# Crystals of three elements: longitudinal speed of sound, mean nearest-neighbour distance and transverse speed of sound

Listed below are 9 crystals of three elements. For each, the longitudinal speed of sound, mean nearest-neighbour distance and transverse speed of sound were obtained by calculation with PBE in VASP.

```
crystal	structure	longitudinal speed of sound (km/s)	mean nearest-neighbour distance (Å)	transverse speed of sound (km/s)
AlB3N4	P-43m	13.6	1.65	8.4
AlGa2N3	I-4m2	8.0	1.94	4.6
ZrGeO4	P2_1/c	7.7	1.95	4.2
WMoSi4	P2_1/m	7.6	2.61	4.8
LiAl5S8	F-43m	7.0	2.33	3.8
Mg4ZnS5	I4/m	6.9	2.58	4.0
Hf4C3N	Pm-3m	6.3	2.31	3.9
LiAlTe2	R-3m	3.8	2.87	2.3
K8Se3S	Pm-3m	3.6	3.30	2.0
```

Crystals with a higher longitudinal speed of sound tend to have a smaller mean nearest-neighbour distance. An exception is WMoSi4 compared with Hf4C3N. Although WMoSi4 has the higher longitudinal speed of sound, 7.6 km/s against 6.3 km/s, its mean nearest-neighbour distance of 2.61 Å is larger than the 2.31 Å of Hf4C3N. The largest mean nearest-neighbour distance in the table belongs to K8Se3S, with 3.30 Å, and the smallest to AlB3N4, with 1.65 Å.